### Computed formation energy, lattice parameter a and band gap for crystals of space group Imma that contain oxygen

The following table gives the formation energy, lattice parameter a and band gap for 8 crystals of space group Imma that contain oxygen. Every entry is the result of a PBEsol calculation performed with ABINIT 10.8.3.

```
crystal   formation energy (eV/atom)  a (Å)  band gap (eV)
LuAlO3                        -3.353   5.16          4.532
YAlO3                         -3.416   5.19          4.373
LaAlO3                        -3.420   5.33          3.748
MgAlGaO4                      -2.629   5.77          3.886
SrZrO3                        -3.380   5.79          3.586
MgScGaO4                      -2.753   5.99          3.402
MgGaInO4                      -2.035   6.05          2.219
Y2HfTiO7                      -3.538   7.22          2.976
```

By and large, lattice parameter a and band gap run against each other in this table. I note an exception in MgAlGaO4 and LaAlO3. Although MgAlGaO4 has a larger lattice parameter a (5.77 Å) than LaAlO3 (5.33 Å), its band gap of 3.886 eV is larger than the 3.748 eV found for LaAlO3. Of the crystals in the table, Y2HfTiO7 has the largest lattice parameter a, 7.22 Å, and LuAlO3 the smallest, 5.16 Å.